**Point defects in crystals that contain cadmium: maximum atomic spin moment, maximum gap near the Fermi level and maximum shift of a host atom**

I calculated the maximum atomic spin moment, maximum gap near the Fermi level and maximum shift of a host atom of 8 point defects in crystals that contain cadmium with PBE in GPAW, and the table below lists the results.

```
crystal,crystal structure,defect,max. spin moment of an atom (μB),max. gap near the Fermi level (eV),max. shift of a host atom (Å)
CdBr2,–,"Br vacancy, sheet, cell of 35 atoms",0.05,2.4,0.149
In2CdSe4,P-42m,"In vacancy, cell of 27 atoms",0.08,0.9,1.005
CdF2,fluorite,"Cd vacancy, cell of 23 atoms",0.11,3.4,0.222
Ga2CdTe4,I-4,"Te-on-Ga antisite (site 2 of 2), cell of 35 atoms",0.17,0.5,0.419
Al2CdTe4,I-4,"Al vacancy (site 1 of 2), cell of 34 atoms",0.19,0.4,0.919
Ga2CdS4,I-4,"Cd vacancy, cell of 34 atoms",0.20,1.9,0.191
AlInCdO4,R3m,"In vacancy, cell of 27 atoms",0.27,1.2,0.289
CaCdH4O4,–,"H vacancy (site 1 of 2), sheet, cell of 19 atoms",0.45,2.4,0.179
```

I see the maximum gap near the Fermi level and the maximum shift of a host atom moving in opposite directions in most cases: a crystal with a larger maximum gap near the Fermi level usually has a smaller maximum shift of a host atom. An exception I find is the Cd vacancy in CdF2, whose maximum gap near the Fermi level (3.4 eV) is larger than that of the Br vacancy in CdBr2 (2.4 eV) while its maximum shift of a host atom (0.222 Å) is larger than that of the Br vacancy in CdBr2 (0.149 Å). Of all entries, the In vacancy in In2CdSe4 comes out with the largest maximum shift of a host atom (1.005 Å), while the Br vacancy in CdBr2 has the smallest (0.149 Å).